Table of maximum shift of a host atom, defect formation energy and outward shift of the neighbours for point defects in crystals that contain sodium

The following 12 point defects in crystals that contain sodium were calculated with PBE in VASP 6.6.1, and the table gives their maximum shift of a host atom, defect formation energy and outward shift of the neighbours.

| crystal | crystal structure | defect | max. shift of a host atom (Å) | defect formation energy (eV) | mean outward shift of neighbours (Å) |
|---|---|---|---|---|---|
| Ba3Na2SrLi2H12 | P-4m2 | Li vacancy, cell of 39 atoms | 0.39 | 3.6 | 0.076 |
| Na5ReO6 | C2/m | O vacancy (site 2 of 2), cell of 35 atoms | 0.35 | 4.4 | 0.281 |
| Na5C3N6 | Im-3m | N vacancy, cell of 27 atoms | 0.32 | -0.5 | -0.263 |
| Na2CuAgO4 | Amm2 | Ag vacancy, +0.5% biaxial strain in the (100) plane, cell of 31 atoms | 0.32 | 3.5 | 0.044 |
| Ba6NaSc | P-6m2 | Sc-on-Ba antisite (site 2 of 2), cell of 24 atoms | 0.30 | 1.1 | -0.189 |
| Na3I2Cl | P-3m1 | Na vacancy (next to 3 Cl and 3 I), cell of 23 atoms | 0.23 | 3.4 | 0.078 |
| Na3Sc3Ag6As4P2 | P321 | P vacancy, cell of 35 atoms | 0.22 | 2.6 | -0.080 |
| Na3ICl2 | P-3m1 | Na vacancy (next to 3 Cl and 3 I), cell of 23 atoms | 0.16 | 3.2 | 0.060 |
| NaLiTa2O6 | R3 | Li-on-Na antisite, cell of 40 atoms | 0.13 | -0.2 | -0.074 |
| Na3GdBr6 | R3 | Na vacancy (site 3 of 3), cell of 29 atoms | 0.12 | 4.3 | 0.106 |
| NaLiAg6 | C2/m | Na vacancy, cell of 31 atoms | 0.10 | 0.8 | -0.075 |
| NaLiTa2O4 | P-3m1 | Na-on-Li antisite, −0.8% biaxial strain in the (0001) plane, cell of 32 atoms | 0.07 | 1.1 | 0.072 |

A higher defect formation energy mostly goes with a larger outward shift of the neighbours in this set. The tendency does not hold for the Sc-on-Ba antisite in Ba6NaSc compared with the Li-on-Na antisite in NaLiTa2O6. With a higher defect formation energy (1.1 eV, against -0.2 eV for the Li-on-Na antisite in NaLiTa2O6), the Sc-on-Ba antisite in Ba6NaSc has a smaller outward shift of the neighbours, -0.189 Å against -0.074 Å. The same inconsistency appears for the Ag vacancy in Na2CuAgO4 relative to the Na-on-Li antisite in NaLiTa2O4. The Ag vacancy in Na2CuAgO4 has the higher defect formation energy (3.5 eV vs. 1.1 eV), whereas its outward shift of the neighbours is smaller (0.044 Å vs. 0.072 Å). Of the crystals listed, the O vacancy in Na5ReO6 has the largest outward shift of the neighbours, at 0.281 Å, and the N vacancy in Na5C3N6 the smallest, at -0.263 Å. Energies are for neutral defects, with the pure elements as the source and sink of exchanged atoms.